The Fermi velocity and density of states near the Fermi level of elemental crystals

Using LDA+SOC as implemented in Elk, the Fermi velocity and density of states near the Fermi level were computed for 10 elemental crystals. The table summarizes these values. All structures had first been relaxed using PBE, and these calculations start from the relaxed geometries.

| crystal | mean Fermi velocity (×10⁵ m/s) | DOS within 0.2 eV of the Fermi level (states/eV per atom) |
|---|---|---|
| Au (bcc) | 13.0 | 0.31 |
| Nb (bcc) | 5.5 | 1.56 |
| Al (fcc) | 15.2 | 0.40 |
| Mo (bcc) | 7.7 | 0.63 |
| Cu (hcp) | 9.5 | 0.34 |
| Co (fcc) | 3.5 | 1.22 |
| W (bcc) | 7.7 | 0.46 |
| Ag (hcp) | 12.5 | 0.30 |
| In (Pm-3m) | 12.8 | 0.56 |
| Bi (Pm-3m) | 12.1 | 0.60 |

The density of states near the Fermi level and the Fermi velocity tend to move in opposite directions: most crystals with a higher density of states near the Fermi level have a lower Fermi velocity. A case that does not fit is that of Al and Ag. The density of states near the Fermi level is 0.40 states/eV per atom for Al and 0.30 states/eV per atom for Ag, and the Fermi velocity is 15.2 ×10⁵ m/s and 12.5 ×10⁵ m/s, so the crystal with the higher density of states near the Fermi level here has the higher Fermi velocity. The values of Fermi velocity span the interval between Co, at 3.5 ×10⁵ m/s, and Al, at 15.2 ×10⁵ m/s.